### Calculated maximum atomic spin moment and gap between filled and empty levels of point defects in crystals that contain titanium

Listed are 14 point defects in crystals that contain titanium with their maximum atomic spin moment and gap between filled and empty levels, each calculated with r2SCAN in the unnamed code. The crystal structures had been relaxed beforehand with PBEsol.

| crystal | crystal structure | defect | max. spin moment of an atom (μB) | gap between filled and empty levels (eV) |
|---|---|---|---|---|
| TiO2 | Pbcn | N-doped, cell of 24 atoms | 0.61 | 1.4 |
| Ba2TiSnO6 | Amm2 | As-doped, cell of 30 atoms | 0.34 | 0.0 |
| Ti3Ag2P6TeO24 | R3 | P vacancy (site 2 of 2), cell of 35 atoms | 0.36 | 0.1 |
| TiSi2Ge3N8 | Pm | S-doped, cell of 42 atoms | 0.32 | 0.3 |
| Sc2TiSiO7 | Cm | Cu interstitial, cell of 34 atoms | 0.35 | 0.0 |
| BaTi2PbO6 | I4mm | N-doped, cell of 40 atoms | 0.59 | 0.9 |
| TiNiO3 | R-3 | Ti vacancy, cell of 39 atoms | 1.61 | 0.0 |
| Ca2Ti2MnO8 | C2/m | O vacancy (next to 2 Ti), cell of 25 atoms | 3.70 | 0.2 |
| La2TiBiO6 | R3 | Sn-doped, cell of 40 atoms | 0.11 | 1.0 |
| MgTiGeO5 | Amm2 | Au-doped, cell of 48 atoms | 0.43 | 0.7 |
| SrTiGeO5 | P2_1/c | Ga-doped, cell of 32 atoms | 0.27 | 0.0 |
| HfTiO4 | P2/c | 25% Bi | 0.14 | 0.3 |
| BaSrTi2O6 | Pmm2 | Fe-doped, cell of 40 atoms | 3.10 | 0.0 |
| HfTi3O8 | C222 | In-doped, cell of 36 atoms | 0.54 | 0.5 |

In this table, the gap between filled and empty levels and the maximum atomic spin moment show no clear connection.